## Calculated transverse speed of sound, Young's modulus, formation energy and Poisson's ratio of crystals of space group Cm

For 15 crystals of space group Cm I have computed the transverse speed of sound, Young's modulus, formation energy and Poisson's ratio with PET-OMat-S, using UPET. The results are collected in the table below.

| crystal | transverse speed of sound (km/s) | Young's modulus (GPa) | formation energy (eV/atom) | Poisson's ratio |
|---|---|---|---|---|
| Sc5AlInN7 | 5.1 | 313 | -1.488 | 0.23 |
| TaW3Si7Ge | 3.9 | 356 | -0.303 | 0.20 |
| YInN2 | 3.5 | 210 | -0.773 | 0.27 |
| Nb3CrC2 | 3.4 | 232 | -0.322 | 0.31 |
| Al8GaInAs10 | 3.1 | 95 | -0.435 | 0.25 |
| AlInBAs3 | 2.9 | 105 | -0.092 | 0.25 |
| Al3Ga3Sb2As4 | 2.8 | 87 | -0.301 | 0.24 |
| Al5Cu4Au | 2.8 | 131 | -0.227 | 0.30 |
| Al3Ga3Bi2N4 | 2.7 | 121 | -0.298 | 0.27 |
| Ti4TeSe2S5 | 2.3 | 55 | -1.149 | 0.28 |
| Mg4BeCdTe6 | 1.9 | 38 | -0.707 | 0.33 |
| GeSn6C | 1.8 | 46 | 0.389 | 0.32 |
| ZnIn2Te3Se | 1.7 | 37 | -0.436 | 0.26 |
| Cd6Te5Se | 1.6 | 35 | -0.481 | 0.34 |
| Ca4I5Br3 | 1.4 | 17 | -1.894 | 0.22 |

For these crystals, Young's modulus and formation energy seem to vary independently of one another.